## Density and volume per atom of crystals of space group Fm-3m

For 8 crystals of space group Fm-3m, the density and volume per atom given here were computed at the PBE level using the unnamed plane-wave code.

```
crystal    density (g/cm³)  volume per atom (Å³)
CsBa3                  3.2                  71.2
K2YZnC6N6              1.7                  23.6
ZrTlF6                 3.9                  22.0
Cu6Ru                  8.4                  13.6
Zn3H                   6.1                  13.5
PbO3                   9.6                  11.1
Ga2H3                  4.3                  11.1
HfO3                  10.1                   9.3
```

A larger volume per atom usually goes with a lower density in this table. The trend does not hold for Cu6Ru and Ga2H3. Although the volume per atom of Cu6Ru is larger (13.6 Å³ compared with 11.1 Å³), its density of 8.4 g/cm³ is higher than the 4.3 g/cm³ of Ga2H3. That Cu6Ru is denser than Ga2H3 while having the larger volume per atom is explained by its heavier atoms. The mean atomic mass is 69 u for Cu6Ru and 28 u for Ga2H3, and density is the ratio of mean atomic mass to volume per atom. The largest volume per atom in the table belongs to CsBa3 (71.2 Å³), and the smallest to HfO3 (9.3 Å³).

It is known that PBE usually overestimates volumes slightly. The calculated densities are therefore slightly too low.